### Computed band gaps for crystals that contain bismuth

For 10 crystals that contain bismuth, the table gives the band gaps. The calculations used PBE as implemented in FLEUR. Before these calculations, the structures were relaxed with PBE+D3(BJ). Unlike the other columns, the mean atomic mass comes from the formula, not from the calculations.

<table>
<tr><th>crystal</th><th>structure</th><th>mean atomic mass (u)</th><th>band gap (eV)</th></tr>
<tr><td>BiSbTe3</td><td>C2/m</td><td>143</td><td>0.00</td></tr>
<tr><td>BiSe3</td><td>P4/mmm</td><td>111</td><td>0.00</td></tr>
<tr><td>In2BiSb</td><td>P4mm</td><td>140</td><td>0.00</td></tr>
<tr><td>BiSbTe2</td><td>P3m1</td><td>146</td><td>0.00</td></tr>
<tr><td>BiTe</td><td>P-3m1</td><td>168</td><td>0.00</td></tr>
<tr><td>Bi2Se3</td><td>R-3m</td><td>131</td><td>0.16</td></tr>
<tr><td>Bi2Sb2Se3S3</td><td>Cm</td><td>99</td><td>0.32</td></tr>
<tr><td>LiBiI4</td><td>C2/m</td><td>121</td><td>1.97</td></tr>
<tr><td>LiBiBr4</td><td>C2/m</td><td>89</td><td>2.42</td></tr>
<tr><td>LiBiCl4</td><td>C2/m</td><td>60</td><td>2.84</td></tr>
</table>

The series LiBiCl4 2.84 eV, LiBiBr4 2.42 eV, LiBiI4 1.97 eV shows a band gap that falls with each step down the group. The mean atomic mass tends to fall as the band gap rises. Compare Bi2Se3 and BiSe3. The band gap is 0.16 eV for Bi2Se3 and 0.00 eV for BiSe3. The mean atomic mass of Bi2Se3, 131 u, is nevertheless higher than that of BiSe3, 111 u. The 3 crystals that contain lithium have a mean band gap of 2.41 eV. The others have a mean of 0.07 eV. With PBE, calculated band gaps are usually smaller than measured values.